For 12 crystals of three elements we calculated the Poisson's ratio, elastic constant C11 and Young's modulus with MACE-MPA-0, using MACE. The results are collected in the table below.

```
crystal	structure	Poisson's ratio	C11 (GPa)	Young's modulus (GPa)
Ba3Zr2Te7	I4/mmm	0.329	75	42.4
Eu3In4Pd4	I-43m	0.395	76	39.6
AlGa4Sb5	I-4	0.282	78	65.6
Ba4Se3O	Pm-3m	0.250	86	62.3
Mg3Pd3P4	P-43m	0.375	115	65.1
ZrTaCu	I4mm	0.384	167	84.5
Ca3Ru2O7	I4/mmm	0.363	205	125.3
ScAgO3	cubic perovskite	0.403	245	81.5
ScInN2	P4/nmm	0.243	326	254.4
Ru8Si7Ge	R3	0.245	354	277.7
TiAlIr2	P4/mmm	0.338	381	253.7
Nb3AlN4	Pm-3m	0.425	548	141.5
```

The highest Young's modulus in the table belongs to Ru8Si7Ge, and the lowest Young's modulus belongs to Eu3In4Pd4. The table shows a positive tendency between Young's modulus and elastic constant C11. A higher Young's modulus mostly comes with a higher elastic constant C11. A counterexample: ScInN2 (Young's modulus 254.4 GPa, elastic constant C11 326 GPa) and Nb3AlN4 (Young's modulus 141.5 GPa, elastic constant C11 548 GPa). The Young's modulus of ScInN2 is higher, yet its elastic constant C11 is lower.